### Calculated distance to the site's neighbours and maximum gap near the Fermi level of fluorine-doped crystals

The following table holds calculated values of the distance to the site's neighbours and maximum gap near the Fermi level for 10 fluorine-doped crystals. The calculations were done with r2SCAN in VASP.

| crystal | crystal structure | defect | mean distance to neighbours (Å) | max. gap near the Fermi level (eV) |
|---|---|---|---|---|
| LiNbO2 | P6_3/mmc | F-doped, cell of 32 atoms | 2.21 | 0.5 |
| WO3 | ReO3 type | F-doped, cell of 32 atoms | 2.00 | 0.9 |
| Ba2TiPbO6 | Fm-3m | F-doped, cell of 30 atoms | 2.26 | 1.1 |
| MgZn2O3 | P3m1 | F-doped, cell of 24 atoms | 2.16 | 1.4 |
| LiCrO2 | R-3m | F-doped, cell of 28 atoms | 2.15 | 1.7 |
| K2O | antifluorite | F-doped, cell of 24 atoms | 2.91 | 1.8 |
| BaSr2Ti3O9 | P-3m1 | F-doped, cell of 30 atoms | 2.18 | 2.4 |
| Cs2Al2As2O7 | Imm2 | F-doped, cell of 26 atoms | 1.82 | 3.7 |
| HfO2 | P2_1/c | F-doped, cell of 24 atoms | 2.28 | 4.6 |
| Li3ClO | Pm-3m | F-doped, cell of 40 atoms | 2.04 | 5.5 |

No clear tendency is found when the distance to the site's neighbours is compared with the maximum gap near the Fermi level in this set. Of all crystals listed, F-doped K2O has the largest distance to the site's neighbours, at 2.91 Å, and F-doped Cs2Al2As2O7 the smallest, at 1.82 Å.